**Formation energy, volume per atom and minimum direct gap across a set of crystals that contain zinc**

In this section we turn to 11 crystals that contain zinc, whose formation energy, volume per atom and minimum direct gap were calculated with PBE+D3 using CP2K and are set out in the table below.

\begin{tabular}{lrrrr}
\hline
crystal & structure & formation energy (eV/atom) & volume per atom (Å³) & minimum direct gap (eV) \\
\hline
Zn2HgTe2Se & I-4m2 & -0.4528 & 28.806 & 0.15 \\
Zn3CdHg2Se6 & Cm & -0.4827 & 25.835 & 0.14 \\
Zn4Te3Se & P-4m2 & -0.4858 & 27.232 & 1.03 \\
Zn2Hg2SeS3 & P3m1 & -0.4994 & 23.516 & 0.25 \\
MgZn2Te3 & Imm2 & -0.5512 & 30.183 & 1.53 \\
Zn3HgSe4 & P3m1 & -0.5634 & 24.444 & 0.25 \\
ZnIn2S4 & I-4 & -0.7915 & 23.779 & 1.52 \\
MgZnSe2 & Cm & -0.9449 & 24.676 & 1.72 \\
ZnCdSn2O4 & I4mm & -1.0502 & 17.849 & 1.13 \\
ZnSn2O3 & P2\_1/m & -1.1205 & 17.727 & 1.01 \\
CaZnSn2O4 & I4mm & -1.5298 & 18.251 & 1.80 \\
\hline
\end{tabular}

The minimum direct gap and the formation energy tend to run in opposite directions: where the minimum direct gap is larger, the formation energy is mostly lower. The tendency does not hold everywhere. Compared with ZnSn2O3, MgZn2Te3 has the larger minimum direct gap (1.53 eV against 1.01 eV) but a formation energy that is higher, -0.5512 eV/atom against -1.1205 eV/atom. Among the 4 crystals that contain mercury, the minimum direct gap is 0.20 eV on average, while the remaining crystals give a mean of 1.39 eV. Among these crystals the minimum direct gap is largest for CaZnSn2O4, at 1.80 eV, and smallest for Zn3CdHg2Se6, at 0.14 eV. Zn4Te3Se and ZnSn2O3 have nearly the same minimum direct gap, 1.03 eV and 1.01 eV, but their formation energies differ clearly, at -0.4858 eV/atom and -1.1205 eV/atom.